### The band gap and effective electron mass of crystals of space group P-3m1

The table summarizes GLLB-SC results from GPAW for the band gap and effective electron mass of 10 crystals of space group P-3m1. The crystal structures had been relaxed beforehand with r2SCAN+D3(BJ). The mean atomic mass is included for reference. It follows from the formula and is not an outcome of the calculations.

```
crystal     mean atomic mass (u)  band gap (eV)  electron mass (mₑ)
GeSn3Se4S4                 72.74           0.61               0.631
CaH2O2                     14.82           8.32               0.556
HfSn2S6                    67.59           2.28               0.545
MgH2O2                     11.66           8.37               0.507
ZrSn3Se4S4                 74.29           1.41               0.503
SiSn3Se4S4                 69.03           1.08               0.442
ZnCd2Cl6                   55.88           6.11               0.428
ZnH2O2                     19.88           5.01               0.391
CdH2O2                     29.28           3.86               0.386
In4SeS3                    79.30           1.59               0.175
```

At one end of the range sits GeSn3Se4S4, with an effective electron mass of 0.631 mₑ. At the other end is In4SeS3, with 0.175 mₑ. Within this table, the effective electron mass and the mean atomic mass show no clear relation to each other.

Although MgH2O2 and ZrSn3Se4S4 are almost identical in effective electron mass (0.507 mₑ versus 0.503 mₑ), they differ noticeably in mean atomic mass (11.66 u versus 74.29 u). On average, the effective electron mass comes to 0.530 mₑ for the 4 crystals that contain tin and to 0.407 mₑ for the others.